The following table holds calculated effective hole masses for 13 crystals that contain oxygen. The calculations used GLLB-SC and were run in GPAW 26.7.0. The structures entering these calculations are those obtained earlier by relaxation with PBE. The column of mean atomic mass follows from the chemical formula and was not calculated.

```
crystal                    mean atomic mass (u)  hole mass (mₑ)
Ba2MgB6O12 (R-3)                           26.5            3.60
ZrHfO4 (Pc)                                55.6            2.51
Cs2Al2SO3 (R-3m)                           50.0            2.33
Hf3SnO8 (Cmmm)                             65.2            2.24
Si2SnO6 (C222)                             30.1            2.23
LiNbO3 (R-3)                               29.6            2.08
WO3 (P6/mmm)                               58.0            1.91
Ge2N2O (Imm2)                              37.9            1.72
Al2O3 (R-3c)                               20.4            1.12
AlBiO3 (R32)                               56.8            1.11
CsAg3O2 (P-3m1)                            81.4            0.98
GeO2 (Pbcn)                                34.9            0.96
SiPbO3 (cubic perovskite)                  56.7            0.57
```

Between mean atomic mass and effective hole mass, the values in the table reveal no clear connection. The effective hole mass ranges from 0.57 mₑ for SiPbO3 to 3.60 mₑ for Ba2MgB6O12. Although the mean atomic mass of ZrHfO4 (55.6 u) is close to that of SiPbO3 (56.7 u), their effective hole masses differ clearly, at 2.51 mₑ and 0.57 mₑ.